For each of 16 zirconium-doped crystals, distance to the site's neighbours, substitution energy and change in volume per atom are given. These were obtained with PET-OMat-S, run in UPET 0.3.1.

| crystal | crystal structure | defect | mean distance to neighbours (Å) | substitution energy (eV) | change in volume (%) |
|---|---|---|---|---|---|
| Hf2Cu | I4/mmm | Zr-doped, cell of 27 atoms | 3.0389 | 0.04 | 0.2 |
| HfMo2 | cubic Laves | Zr-doped, cell of 24 atoms | 3.1796 | 0.08 | 0.2 |
| Li | bcc | Zr-doped, cell of 54 atoms | 3.0293 | 1.74 | -0.8 |
| Ti2Si3Ge | C2 | Zr-doped, cell of 36 atoms | 2.7810 | 0.17 | 1.5 |
| NbIr | P4/mmm | Zr-doped, cell of 32 atoms | 2.8906 | -0.42 | 0.6 |
| Al2O3 | R-3c | Zr-doped, cell of 40 atoms | 2.0940 | 1.42 | 2.6 |
| AlGaIn2O6 | P-6m2 | Zr-doped, cell of 30 atoms | 2.1664 | -4.06 | 0.3 |
| Y | hcp | Zr-doped, cell of 36 atoms | 3.5115 | 0.39 | -1.1 |
| Ta2Nb4C3 | Cm | Zr-doped, cell of 27 atoms | 2.2593 | 0.16 | 1.0 |
| TiSi2C3 | P3m1 | Zr-doped, cell of 48 atoms | 2.1198 | 0.62 | 1.1 |
| Ta4CN | P-3m1 | Zr-doped, cell of 24 atoms | 2.2637 | 0.08 | 1.2 |
| YSc4InN6 | C2/m | Zr-doped, cell of 36 atoms | 2.2639 | -0.05 | 0.3 |
| Na3ScCl6 | P2_1/c | Zr-doped, cell of 40 atoms | 2.5068 | 1.55 | 0.8 |
| LaTiNO2 | I2_12_12_1 | Zr-doped, cell of 30 atoms | 2.1697 | 1.31 | -1.0 |
| GdYSb2 | R-3m | Zr-doped, cell of 28 atoms | 3.0030 | 1.17 | -1.8 |
| HfTi2N3 | P-3m1 | Zr-doped, cell of 24 atoms | 2.2317 | 0.10 | 2.2 |

No clear relation between the change in volume per atom and the substitution energy is seen in this table. The highest substitution energy is found for Zr-doped Li (1.74 eV), the lowest for Zr-doped AlGaIn2O6 (-4.06 eV).